## Band gap and ionisation energy of single layers

The table lists the band gap and ionisation energy of 8 single layers, calculated with SCAN in GPAW. All structures were relaxed with r2SCAN+D3(BJ) before these calculations.

```
crystal   band gap (eV)  ionisation energy (eV)
Sn3Se2S4           1.61                   6.790
Sb2TeSe2           0.92                   5.642
GaS                2.81                   6.489
MoS2               1.75                   6.185
WMoTe2S2           1.39                   5.235
InTe               1.81                   5.623
GaTeCl             2.64                   6.822
CdCl2              4.61                   8.366
```

The ionisation energy peaks at 8.366 eV for CdCl2 and bottoms out at 5.235 eV for WMoTe2S2. In most pairs of crystals, the one with the higher ionisation energy also has the larger band gap.

Compare Sn3Se2S4 with InTe: Sn3Se2S4 has the higher ionisation energy (6.790 eV versus 5.623 eV) but the smaller band gap (1.61 eV versus 1.81 eV). Of the crystals, 4 contain tellurium. Their mean ionisation energy is 5.831 eV, compared with 6.957 eV for the rest.